## Calculated ionisation energy, electron affinity and band gap of films that contain oxygen

We computed the ionisation energy, electron affinity and band gap of 12 films that contain oxygen at the BLYP level in SIESTA 5.4.2, and the table gathers the values. The crystal structures had been relaxed with PBEsol before these calculations.

```
crystal           crystal structure    film  ionisation energy (eV)  electron affinity (eV)  band gap (eV)
NbCoO4(100)                    C2/m   5.8 Å                   6.721                   6.480          0.240
GeSnO4(010)                    Cmmm   6.6 Å                   7.399                   6.133          1.266
Li2NbBiO6(11-20)                R-3   7.8 Å                   6.801                   5.807          0.994
GaCuO2(100)                  Pna2_1   8.0 Å                   5.101                   4.654          0.447
Ag2O(111)                     Pn-3m   5.4 Å                   5.123                   4.344          0.779
TiO2(001)                  I4_1/amd   9.6 Å                   5.710                   4.259          1.450
ScInO3(11-20)                   R3c   8.1 Å                   6.219                   4.095          2.124
NbGaO4(100)                   I-4m2   7.6 Å                   6.952                   4.024          2.928
Ga2O3(0001)                    R-3c   4.5 Å                   6.000                   3.591          2.409
ZrTiPb2O6(010)                 Amm2  12.0 Å                   5.082                   2.592          2.490
TaNO(010)                    P2_1/c   7.5 Å                   2.848                   2.111          0.737
HfO2(110)                  I4_1/amd   4.2 Å                   4.926                   2.046          2.880
```

Looking at the ionisation energy, the largest value belongs to GeSnO4(010) (7.399 eV) and the smallest to TaNO(010) (2.848 eV). Broadly, where the ionisation energy is higher, the electron affinity is larger too. One departure concerns NbGaO4(100) and GaCuO2(100). With 6.952 eV, NbGaO4(100) has a higher ionisation energy than GaCuO2(100) with 5.101 eV, but its electron affinity is smaller: 4.024 eV compared with 4.654 eV. Of the crystals listed, 3 contain niobium. Their ionisation energy averages 6.825 eV, against 5.379 eV for the remaining ones.